# Band gap and effective electron mass for a set of crystals with the rock-salt structure

For 6 crystals with the rock-salt structure, band gap and effective electron mass were calculated with LDA using Elk 10.4.9. The results are given below. Prior to these calculations, all structures had been relaxed with PBE. Unlike the other columns, the mean atomic mass does not come from the calculations but from the formula. Measured band gaps are usually larger than those calculated with LDA.

<table>
<tr><th>crystal</th><th>mean atomic mass (u)</th><th>band gap (eV)</th><th>electron mass (mₑ)</th></tr>
<tr><td>CsBr</td><td>106.4</td><td>3.88</td><td>0.373</td></tr>
<tr><td>KBr</td><td>59.5</td><td>3.91</td><td>0.372</td></tr>
<tr><td>RbBr</td><td>82.7</td><td>3.79</td><td>0.370</td></tr>
<tr><td>PbS</td><td>119.6</td><td>0.35</td><td>0.139</td></tr>
<tr><td>PbTe</td><td>167.4</td><td>0.74</td><td>0.126</td></tr>
<tr><td>PbSe</td><td>143.1</td><td>0.32</td><td>0.117</td></tr>
</table>

Crystals with a larger band gap tend to have a larger effective electron mass as well. KBr and CsBr do not follow this tendency. KBr has the larger band gap (3.91 eV against 3.88 eV), but its effective electron mass is smaller (0.372 mₑ against 0.373 mₑ).

Along the series PbS 0.35 eV, PbSe 0.32 eV, PbTe 0.74 eV, where one element moves down its group, the band gap does not change in one direction throughout. Mean band gap: 0.47 eV for the 3 crystals that contain lead, 3.86 eV for the remaining ones.